**Minimum direct gap and ionisation energy for films with (100) faces that contain oxygen**

The following table gives minimum direct gap and ionisation energy for 15 films with (100) faces that contain oxygen. These are calculated values, obtained with GPAW at the HSE06@PBE level. Structural relaxation was carried out separately, with PBEsol, prior to these calculations.

| crystal | crystal structure | film | minimum direct gap (eV) | ionisation energy (eV) |
|---|---|---|---|---|
| SnSiO4(100) | P-42_1m | 4.5 Å | 4.5 | 9.33 |
| LiInO2(100) | I4_1/amd | 6.5 Å | 3.5 | 6.57 |
| Al2O3(100) | C2/m | 17.2 Å | 6.4 | 8.19 |
| ZrSiO4(100) | I-4m2 | 9.3 Å | 4.9 | 6.64 |
| K2HgO2(100) | I4/mmm | 3.9 Å | 3.2 | 4.06 |
| MgGeO3(100) | Pnma | 5.1 Å | 3.9 | 7.55 |
| SrHfO3(100) | I4/mcm | 5.7 Å | 5.2 | 6.51 |
| GeO2(100) | P4_2/mnm | 8.8 Å | 3.9 | 9.87 |
| Nb2O5(100) | C2/m | 6.4 Å | 4.9 | 7.01 |
| ZrHfO4(100) | Pmmn | 8.9 Å | 5.0 | 6.26 |
| BAsO4(100) | I-4 | 9.0 Å | 5.0 | 9.80 |
| SnO2(100) | P4_2/mnm | 7.2 Å | 3.3 | 9.16 |
| ZrO2(100) | – | 8 Å, O at the surface | 5.5 | 8.53 |
| Hf5Se2O8(100) | – | 12 Å, Se at the surface | 1.4 | 5.70 |
| TaPO5(100) | – | 10 Å, O at the surface | 4.7 | 8.84 |

For minimum direct gap, the extremes are Al2O3(100) at 6.4 eV and Hf5Se2O8(100) at 1.4 eV, the former being the largest and the latter the smallest in the table. For this set of crystals, knowing the minimum direct gap gives little guide to the ionisation energy.